**Volume per atom and band gap of crystals of space group R3, calculated values**

For this sheet I ran rVV10 calculations in the unnamed plane-wave code on 10 crystals of space group R3. The table gives the resulting volume per atom and band gap. The column of mean atomic mass needs no calculation, since the formula determines it.

| crystal | volume per atom (Å³) | mean atomic mass (u) | band gap (eV) |
|---|---|---|---|
| Hf3Te5Se | 30.64 | 139 | 0.0 |
| PdIClO8 | 14.81 | 36 | 0.0 |
| Sn3Te5Se | 31.74 | 119 | 0.0 |
| Ti3SeS5 | 20.10 | 43 | 0.0 |
| Zr3Te5Se | 30.63 | 110 | 0.0 |
| TiCrI6 | 34.88 | 108 | 0.0 |
| Ti3Te5Se | 27.17 | 96 | 0.0 |
| MnCl3 | 22.69 | 40 | 0.3 |
| Zr3Se5S | 25.60 | 78 | 0.3 |
| Cr2SiGeSe6 | 22.90 | 68 | 0.7 |

The volume per atom ranges from 14.81 Å³ for PdIClO8 up to 34.88 Å³ for TiCrI6. In most cases, the crystal with the higher mean atomic mass also has the larger volume per atom.

One counterexample is Hf3Te5Se compared with TiCrI6. Its mean atomic mass is higher (139 u versus 108 u), while its volume per atom is smaller (30.64 Å³ versus 34.88 Å³). Of the crystals in the table, 4 contain tellurium. Their mean volume per atom is 30.05 Å³, against 23.50 Å³ for the remaining ones. Down the group, the volume per atom grows at every step: Ti3Te5Se 27.17 Å³, Zr3Te5Se 30.63 Å³, Hf3Te5Se 30.64 Å³.